Films with (100) faces: band gap and ionisation energy

The table listed the band gap and ionisation energy of 17 films with (100) faces, calculated with HSE06@PBE in GPAW. The geometries used here came from an earlier relaxation with PBEsol.

```
crystal          crystal structure    film  band gap (eV)  ionisation energy (eV)
AlInAg2Se4(100)                I-4  12.0 Å          1.295                    6.40
GaInS2(100)                 Pmn2_1   9.4 Å          1.996                    6.25
AlGaInAs3(100)                Imm2   4.1 Å          2.138                    5.53
GaNO4(100)                     I-4   6.8 Å          4.504                    8.55
ZnO(100)                  P4_2/mnm  11.0 Å          2.724                    7.22
Mg3Se2S(100)                 I-4m2   4.1 Å          4.076                    6.79
LiInO2(100)               I4_1/amd   4.3 Å          3.196                    6.59
AlGa2P3(100)                  Imm2   7.7 Å          2.006                    5.97
Al2GaP3(100)                 I-4m2   7.7 Å          2.076                    6.12
GaAlN2(100)                 Pmn2_1   7.9 Å          3.517                    6.63
Bi2Se3(100)                   Pnma  11.7 Å          1.487                    5.58
MgGeN2(100)                 Pna2_1  13.7 Å          2.707                    5.76
Sr4Sb2O(100)                I4/mmm   9.9 Å          0.891                    3.14
K2HgO2(100)                 I4/mmm   3.9 Å          3.242                    4.06
NbGaO4(100)                   C2/m  17.9 Å          5.372                    8.94
Ga2InAs2P(100)                Imm2   8.1 Å          1.693                    5.37
TaNO(100)                     C2/m   6.2 Å          3.834                    8.14
```

The crystals with the larger band gap generally also had the higher ionisation energy. Not every crystal followed this tendency. K2HgO2(100), with a band gap of 3.242 eV, had a larger band gap than AlInAg2Se4(100) (1.295 eV), yet its ionisation energy of 4.06 eV was lower than the 6.40 eV of AlInAg2Se4(100). Of the crystals listed, NbGaO4(100) had the highest ionisation energy, 8.94 eV, and Sr4Sb2O(100) had the lowest ionisation energy, 3.14 eV. For LiInO2(100) the band gap came to 3.196 eV and for K2HgO2(100) to 3.242 eV, almost the same, yet the ionisation energy was 6.59 eV for LiInO2(100) and 4.06 eV for K2HgO2(100).